# Calculated density, Fermi velocity and lattice parameter a of crystals with the fcc structure

Each row of the table is one of 7 crystals with the fcc structure, and the columns give its density, Fermi velocity and lattice parameter a. The numbers were calculated in VASP 6.6.1 with MS2.

| crystal | density (g/cm³) | mean Fermi velocity (×10⁵ m/s) | a (Å) |
|---|---|---|---|
| Ru | 12.651 | 7.10 | 3.76 |
| Ir | 22.872 | 8.11 | 3.82 |
| Tc | 11.476 | 7.11 | 3.84 |
| Pd | 12.093 | 3.08 | 3.88 |
| Al | 2.774 | 15.07 | 4.01 |
| Sb | 7.823 | 14.58 | 4.69 |
| La | 6.537 | 4.38 | 5.21 |

Across the table, a higher density tends to go with a smaller lattice parameter a. Compare Ir with Ru. Although Ir has the higher density (22.872 g/cm³, against 12.651 g/cm³), its lattice parameter a of 3.82 Å is larger than the 3.76 Å of Ru. The highest density here is that of Ir, 22.872 g/cm³, and the lowest is that of Al, 2.774 g/cm³.